This table gives calculated minimum direct gaps of 10 crystals that contain strontium. The calculations were done with PBEsol in Elk 10.4.9. The geometries come from a prior relaxation with r2SCAN. The mean atomic mass needs no calculation, since it follows from each formula.

```json
[
  {"crystal": "SrCa2S3", "structure": "P-3m1", "minimum direct gap (eV)": 2.95, "mean atomic mass (u)": 44},
  {"crystal": "SrCa2P2", "structure": "P-3m1", "minimum direct gap (eV)": 1.86, "mean atomic mass (u)": 46},
  {"crystal": "SrSnO3", "structure": "cubic perovskite", "minimum direct gap (eV)": 2.11, "mean atomic mass (u)": 51},
  {"crystal": "SrS", "structure": "rock salt", "minimum direct gap (eV)": 2.84, "mean atomic mass (u)": 60},
  {"crystal": "Sr2AuAs", "structure": "Heusler", "minimum direct gap (eV)": 0.69, "mean atomic mass (u)": 112},
  {"crystal": "Sr3Te2Se", "structure": "P-6m2", "minimum direct gap (eV)": 2.43, "mean atomic mass (u)": 100},
  {"crystal": "SrLaAlO4", "structure": "I4mm", "minimum direct gap (eV)": 3.19, "mean atomic mass (u)": 45},
  {"crystal": "SrZrO3", "structure": "cubic perovskite", "minimum direct gap (eV)": 3.56, "mean atomic mass (u)": 45},
  {"crystal": "SrTe", "structure": "rock salt", "minimum direct gap (eV)": 2.42, "mean atomic mass (u)": 108},
  {"crystal": "SrCa2Sb2", "structure": "P-3m1", "minimum direct gap (eV)": 1.69, "mean atomic mass (u)": 82}
]
```

The largest minimum direct gap belongs to SrZrO3 with 3.56 eV, the smallest minimum direct gap to Sr2AuAs with 0.69 eV. For most crystals, the larger the minimum direct gap, the lower the mean atomic mass. Sr3Te2Se and SrCa2P2 go against this. Sr3Te2Se has the larger minimum direct gap (2.43 eV against 1.86 eV), yet its mean atomic mass, 100 u, is higher than that of SrCa2P2, 46 u. The 3 crystals that contain oxygen have a mean minimum direct gap of 2.95 eV, the others one of 2.13 eV.